Computed effective hole mass and band gap for a set of crystals of four elements

For 13 crystals of four elements, the effective hole mass and band gap were calculated with rSCAN using VASP 6.6.1, and the results are collected in the following table. The column for the mean atomic mass requires no calculation, as its values are determined by the chemical formula alone.

| crystal | mean atomic mass (u) | hole mass (mₑ) | band gap (eV) |
|---|---|---|---|
| Y2AsPO8 (I-4m2) | 34.3 | 3.462 | 5.12 |
| LuScTa2O8 (P2) | 59.2 | 2.193 | 4.60 |
| Sc2SnPbO6 (R-3) | 51.2 | 6.438 | 3.74 |
| Sc3Al2BN6 (P3m1) | 23.6 | 1.811 | 3.04 |
| HfSnPb2O6 (P4mm) | 80.8 | 0.691 | 2.85 |
| Mg2Cd2SeS3 (Amm2) | 56.1 | 0.518 | 2.14 |
| MgZn3Se2S2 (P3m1) | 55.3 | 0.468 | 2.11 |
| ScAlIn2N4 (Pm) | 44.7 | 0.547 | 1.61 |
| Al3Ga3In2N8 (Pm) | 39.5 | 0.674 | 1.50 |
| LiRePb2O6 (Fm-3m) | 70.4 | 0.483 | 1.41 |
| CaMgPb2P4 (I-4) | 75.3 | 0.334 | 0.76 |
| Al2GaIn2Sb5 (Cm) | 96.2 | 0.111 | 0.71 |
| TaMnAlCo (F-43m) | 80.5 | 0.650 | 0.41 |

Of the crystals listed, Sc2SnPbO6 has the largest effective hole mass (6.438 mₑ), while the smallest effective hole mass belongs to Al2GaIn2Sb5 (0.111 mₑ). In these crystals, a larger effective hole mass generally goes along with a larger band gap. Comparing TaMnAlCo with MgZn3Se2S2 shows a departure from the tendency: TaMnAlCo has the larger effective hole mass (0.650 mₑ versus 0.468 mₑ) but the smaller band gap (0.41 eV versus 2.11 eV). The 5 crystals that contain oxygen have a mean effective hole mass of 2.653 mₑ, while the mean for the remaining crystals is 0.639 mₑ.